# Calculated volume per atom and density of elemental crystals

The table lists the volume per atom and density of 16 elemental crystals, calculated with RPBE in VASP 6.6.1. Volumes calculated with RPBE tend to exceed measured ones a little, so the densities come out slightly low.

```
crystal  structure  volume per atom (Å³)  density (g/cm³)
Ta            Fddd                  19.0             15.8
Ca        P6_3/mmc                  44.6              1.5
Pb           Pm-3m                  35.8              9.6
Ag           Pm-3m                  22.0              8.2
Mn        P6_3/mmc                  11.1              8.2
Sn          I4/mmm                  28.7              6.9
In             fcc                  28.8              6.6
Ge          P6/mmm                  19.9              6.1
Sn         diamond                  38.1              5.2
Ta             bcc                  18.6             16.1
Te           Pm-3n                  30.0              7.1
Na             bcc                  39.3              1.0
Os             fcc                  14.5             21.8
Mg             bcc                  23.5              1.7
Bi            R-3m                  38.8              9.0
Mg         diamond                  42.2              1.0
```

In most cases, where the density is higher, the volume per atom is smaller. Pb and Ge depart from this pattern. The density is higher for Pb (9.6 g/cm³) than for Ge (6.1 g/cm³), yet the volume per atom of Pb, at 35.8 Å³, is larger than the 19.9 Å³ found for Ge. That Pb is denser than Ge although its atoms take up more room is explained by mass alone. Its atoms weigh 207 u on average, those of Ge only 73 u.